Crystals that contain potassium and their Poisson's ratio, elastic constant C11 and mean nearest-neighbour distance

The calculations cover 10 crystals that contain potassium. They were run with PET-OMat-S in UPET 0.3.1. The table collects the resulting Poisson's ratio, elastic constant C11 and mean nearest-neighbour distance.

| crystal | structure | Poisson's ratio | C11 (GPa) | mean nearest-neighbour distance (Å) |
|---|---|---|---|---|
| K3VBi2O9 | P4/mmm | 0.1451 | 215.8 | 2.196 |
| K2FeAgH6 | P4/mmm | 0.1957 | 89.9 | 1.934 |
| K8SeS3 | Pm-3m | 0.2807 | 30.5 | 3.255 |
| K4BeAsP | R3m | 0.2885 | 29.9 | 2.786 |
| KAlO2 | Fd-3m | 0.3186 | 111.7 | 2.146 |
| K3Cd2Cl7 | I4/mmm | 0.3251 | 43.6 | 2.780 |
| KCdF3 | cubic perovskite | 0.3320 | 105.8 | 2.420 |
| Rb2KAsF6 | Fm-3m | 0.3374 | 67.4 | 2.361 |
| K2ReI6 | Fm-3m | 0.3595 | 13.4 | 3.040 |
| KNiO2 | I-42d | 0.3599 | 110.5 | 2.082 |

A higher elastic constant C11 usually means a smaller mean nearest-neighbour distance in this table. The link is a tendency, not an exact one. One exception is K3VBi2O9 against K2FeAgH6. K3VBi2O9 has the higher elastic constant C11 (215.8 GPa against 89.9 GPa). Yet its mean nearest-neighbour distance is larger: 2.196 Å against 1.934 Å. K3VBi2O9 has the highest elastic constant C11 here, 215.8 GPa. K2ReI6 has the lowest, 13.4 GPa.